Electron affinity and minimum direct gap in films that contain tin

The following table contains calculated electron affinity and minimum direct gap for 7 films that contain tin. The calculations used vdW-DF-cx as implemented in SIESTA. Structural relaxation preceded these calculations and was performed with PBEsol.

```
crystal,crystal structure,film,electron affinity (eV),minimum direct gap (eV)
Cs2SnCl6(110),Fm-3m,3.7 Å,3.770,3.108
SnPb4Se5(110),I4/mmm,12.1 Å,3.462,0.802
RbSn3(0001),P6_3/mmc,5.4 Å,2.676,0.564
CdSnO3(0001),R-3,20.0 Å,4.984,1.374
SnC(11-20),wurtzite,"3.5 Å, H-capped",1.603,4.229
Cs2SnBr6(111),Fm-3m,6.2 Å,4.318,1.758
SnPbSeS(11-20),R3m,4.2 Å,3.285,1.483
```

Of the crystals listed, SnC(11-20) has the largest minimum direct gap (4.229 eV) and RbSn3(0001) the smallest (0.564 eV). For these crystals, the minimum direct gap and the electron affinity appear unrelated.